Below are calculated values of outward shift of the neighbours, maximum shift of a host atom and defect formation energy for 9 point defects in crystals that contain indium. All calculations used PBEsol in VASP.

```
crystal     crystal structure                                                defect  mean outward shift of neighbours (Å)  max. shift of a host atom (Å)  defect formation energy (eV)
ScInN2                   P3m1                   Sc-on-In antisite, cell of 36 atoms                                -0.064                            0.1                        -3.651
In3SbP2                  P3m1                    P-on-Sb antisite, cell of 24 atoms                                -0.179                            0.2                        -0.433
In2SbAs                   R3m                   As-on-Sb antisite, cell of 28 atoms                                -0.135                            0.1                        -0.281
GaInAs2                   R3m                   In-on-Ga antisite, cell of 28 atoms                                 0.137                            0.1                         0.136
AlIn3SbN3                Pmm2                   Al-on-Sb antisite, cell of 32 atoms                                -0.084                            0.5                         0.170
AlIn3Sb3As                R3m                   As-on-Al antisite, cell of 32 atoms                                 0.053                            0.4                         0.340
InAg3                   P-3m1  Ag vacancy (next to 9 Ag and 3 In), cell of 35 atoms                                -0.029                            0.1                         0.844
AlGaIn2N4                P3m1     In-on-Ga antisite (site 2 of 2), cell of 48 atoms                                 0.161                            0.2                         0.968
AlInCu2O4               P-3m1                          In vacancy, cell of 31 atoms                                 0.087                            0.2                         5.191
```

The outward shift of the neighbours is largest for the In-on-Ga antisite in AlGaIn2N4, at 0.161 Å, and smallest for the P-on-Sb antisite in In3SbP2, at -0.179 Å. Sorting by defect formation energy shows a tendency: a higher defect formation energy is usually paired with a larger outward shift of the neighbours. One exception is the Ag vacancy in InAg3 against the In-on-Ga antisite in GaInAs2: the Ag vacancy in InAg3 has the higher defect formation energy (0.844 eV against 0.136 eV), yet its outward shift of the neighbours is smaller (-0.029 Å against 0.137 Å). Another deviation occurs between the As-on-Sb antisite in In2SbAs and the Sc-on-In antisite in ScInN2. The defect formation energy is higher for the As-on-Sb antisite in In2SbAs (-0.281 eV) than for the Sc-on-In antisite in ScInN2 (-3.651 eV), whereas the outward shift of the neighbours is smaller for the As-on-Sb antisite in In2SbAs (-0.135 Å) than for the Sc-on-In antisite in ScInN2 (-0.064 Å).

Conventions: neutral defects, atoms exchanged with the pure elements.